This memo covers 11 crystals that contain calcium. Their effective electron mass, minimum direct gap and effective hole mass come from WC calculations run in FLEUR and are given in the table that follows. The structures used here were first relaxed with PBEsol. The tabulated values were then calculated on those fixed structures. Unlike the other columns, the mean atomic mass needs no calculation, since the formula alone determines it.

\begin{tabular}{lrrrrr}
\hline
crystal & structure & electron mass (mₑ) & minimum direct gap (eV) & mean atomic mass (u) & hole mass (mₑ) \\
\hline
CaZn2As2 & P-3m1 & 0.19 & 0.420 & 64.14 & 0.1 \\
CaPbSe2 & R-3m & 0.19 & 1.263 & 101.31 & 0.3 \\
CaZnSe2 & P3m1 & 0.14 & 1.337 & 65.85 & 0.6 \\
Ca2AsCl & R-3m & 0.44 & 1.402 & 47.63 & 0.6 \\
CaHfS3 & P3m1 & 0.85 & 1.444 & 62.95 & 0.6 \\
Ca2AsBr & R-3m & 0.43 & 1.490 & 58.75 & 0.5 \\
BaCa2S3 & P-3m1 & 0.42 & 2.430 & 52.28 & 0.5 \\
CaSe & rock salt & 0.37 & 2.846 & 59.52 & 0.4 \\
CaS & rock salt & 0.40 & 3.015 & 36.07 & 0.5 \\
CaHfAl2O6 & Imm2 & 1.09 & 4.187 & 36.85 & 1.2 \\
CaTa2O6 & P-31m & 1.32 & 4.217 & 55.33 & 2.0 \\
\hline
\end{tabular}

The effective electron mass spans a range from 0.14 mₑ for CaZnSe2 up to 1.32 mₑ for CaTa2O6. In most rows, a larger effective hole mass is paired with a larger effective electron mass. Treat this as a tendency, not a rule. CaZnSe2 and Ca2AsBr go against this tendency. The effective hole mass of CaZnSe2 (0.6 mₑ) is larger than that of Ca2AsBr (0.5 mₑ), yet its effective electron mass (0.14 mₑ) is smaller than the effective electron mass of Ca2AsBr (0.43 mₑ). Splitting the table by whether the crystals contain selenium gives a mean effective electron mass of 0.23 mₑ for those 3 crystals and 0.64 mₑ for the rest.